The table lists the density of states near the Fermi level and maximum atomic spin moment of 11 point defects in crystals that contain oxygen, calculated with r2SCAN+rVV10 in the unnamed plane-wave code. The structures had been relaxed beforehand with r2SCAN.

| crystal | crystal structure | defect | DOS within 0.4 eV of the Fermi level (states/eV per atom) | max. spin moment of an atom (μB) |
|---|---|---|---|---|
| V2O3 | R-3c | Cd-doped, cell of 40 atoms | 0.42 | 1.7 |
| NbV3O8 | Cmmm | O vacancy (site 3 of 3), cell of 23 atoms | 0.27 | 1.4 |
| CrAg2O2 | P-3m1 | Ag-on-Cr antisite, cell of 35 atoms | 0.27 | 2.3 |
| BaFeO3 | P6_3/mmc | S-doped, cell of 30 atoms | 0.25 | 3.8 |
| VCrO3 | R3c | Cd-doped, cell of 40 atoms | 0.24 | 2.3 |
| Sr2VO4 | I4/mmm | Bi-doped, cell of 35 atoms | 0.20 | 0.6 |
| Ba2ZrRuO6 | P4/mmm | Cs-doped, cell of 40 atoms | 0.19 | 1.4 |
| Sr2Fe2Se2OF2 | I4/mmm | Fe vacancy, cell of 35 atoms | 0.19 | 3.6 |
| Sr2FeCuSO3 | P4/nmm | 25% Y | 0.18 | 3.6 |
| Ba2RuPbO6 | I4/m | Pb-on-Ba antisite, cell of 30 atoms | 0.14 | 1.8 |
| Ba2FeBiO6 | Fm-3m | O vacancy, cell of 29 atoms | 0.10 | 3.3 |

No clear relation between maximum atomic spin moment and density of states near the Fermi level showed up in this table.